# Crystals that contain aluminium: band gaps

This page collects calculated band gaps for 11 crystals that contain aluminium. The calculations were carried out in PySCF 2.15.1 at the PW91 level. The crystal structures had been relaxed with PBEsol before these calculations. The mean atomic mass is derived from the formula of each crystal rather than calculated.

```
crystal              mean atomic mass (u)  band gap (eV)
AlN (wurtzite)                       20.5            4.3
AlB3N4 (P-43m)                       14.4            3.7
BaZrAl2O6 (R32)                      37.9            3.1
Al2S3 (Cc)                           30.0            2.8
AlP (wurtzite)                       29.0            2.0
Al2GaInN4 (P-42m)                    36.8            1.9
AlAgS2 (I-42d)                       49.7            1.9
YAl2GaN4 (P-42m)                     33.6            1.9
AlIn3P4 (P-43m)                      61.9            1.2
Al3SbAs2 (P3m1)                      58.8            0.7
AlGaIn2SbAs3 (Pmm2)                  84.1            0.2
```

For AlN, a band gap of 4.3 eV is calculated, which is the largest in the table. The smallest band gap is that of AlGaIn2SbAs3, 0.2 eV. When the crystals are compared by mean atomic mass, those with the higher values are mostly found to have a smaller band gap. An exception is found for BaZrAl2O6 and AlP: the mean atomic mass of BaZrAl2O6 is higher (37.9 u against 29.0 u), yet its band gap is larger (3.1 eV against 2.0 eV). A mean band gap of 1.1 eV is found for the 3 crystals that contain indium, compared with 2.5 eV for the rest.